**Computed maximum atomic spin moment and mean nearest-neighbour distance for crystals that contain manganese**

Below are the maximum atomic spin moment and mean nearest-neighbour distance for 7 crystals that contain manganese. I computed every value with r2SCAN+rVV10 in the unnamed code.

```
crystal    structure  max. spin moment of an atom (μB)  mean nearest-neighbour distance (Å)
CaLa2MnO6        R-3                               2.6                               2.0307
MnRu       CsCl type                               3.4                               2.5839
MnPt       CsCl type                               4.1                               2.6864
MgMnSe2        P-4m2                               4.3                               2.5347
MnPS3           C2/m                               4.4                               2.1469
MnCl2           R-3m                               4.4                               2.5281
MnBr2           R-3m                               4.5                               2.6785
```

Of all rows, MnBr2 shows the largest maximum atomic spin moment, at 4.5 μB. The smallest maximum atomic spin moment belongs to CaLa2MnO6, at 2.6 μB. I checked whether the maximum atomic spin moment tracks the mean nearest-neighbour distance, and in this set it does not in any clear way.